## Table of band gaps: crystals of two elements

For 10 crystals of two elements, band gaps were calculated with HSE03, using VASP 6.6.1. The table gives the results. The crystal structures were relaxed beforehand with r2SCAN. Mean atomic masses come from the formulas, not from the calculations.

```
crystal    structure  band gap (eV)  mean atomic mass (u)
In2S3             Cc           2.45                  65.2
GeC         wurtzite           3.04                  42.3
CdAs2         I4_122           0.78                  87.4
RhTe2           Pa-3           0.00                 119.4
FeSe2           Pnnm           1.45                  71.3
TaP        rock salt           0.00                 106.0
SrS        rock salt           3.22                  59.8
Ta2O5           Cmmm           3.30                  63.1
GeSn     zinc blende           0.00                  95.7
TaTe4         P4/mcc           0.00                 138.3
```

Mostly, the mean atomic mass is lower in crystals whose band gap is larger. Against the trend, Ta2O5 has a larger band gap than GeC, 3.30 eV against 3.04 eV, and a mean atomic mass that is higher, 63.1 u against 42.3 u.